Crystals of space group P4mm that contain selenium: calculated lattice parameter a and density

The lattice parameter a and density of 10 crystals of space group P4mm that contain selenium are listed below. They were computed with the unnamed code, using r2SCAN. The mean atomic mass is not a result of the calculations. It follows from the formula.

| crystal | a (Å) | density (g/cm³) | mean atomic mass (u) |
|---|---|---|---|
| Sr2Li2SeSF2 | 4.043 | 3.842 | 42 |
| Sr2Cu2SeSF2 | 3.991 | 5.365 | 56 |
| Zr2Ge2SeO | 3.474 | 6.817 | 70 |
| Mg2ZnHgSe4 | 3.759 | 5.839 | 79 |
| LaInAg2Se2O2 | 4.028 | 7.191 | 82 |
| LaAg2SbSe2O2 | 4.013 | 7.221 | 83 |
| Sr2Au2SeSF2 | 4.102 | 7.715 | 90 |
| LaAg2BiSe2O2 | 4.066 | 7.977 | 94 |
| Na2Au2TeSe | 4.371 | 7.679 | 108 |
| Pb2SeS | 4.301 | 7.726 | 131 |

As a tendency, the lattice parameter a is larger in crystals whose mean atomic mass is higher. This does not hold for every pair. The tendency fails for Mg2ZnHgSe4 and Sr2Li2SeSF2. Of the two, Mg2ZnHgSe4 has the higher mean atomic mass, with 79 u against 42 u. But the lattice parameter a of Mg2ZnHgSe4 is smaller: 3.759 Å against 4.043 Å. The lattice parameter a of Na2Au2TeSe is 4.371 Å, the largest in the table. The lattice parameter a of Zr2Ge2SeO is 3.474 Å, the smallest.

Not every crystal here has been made. Calculations of this kind cannot tell whether it can be. Some are known only on paper.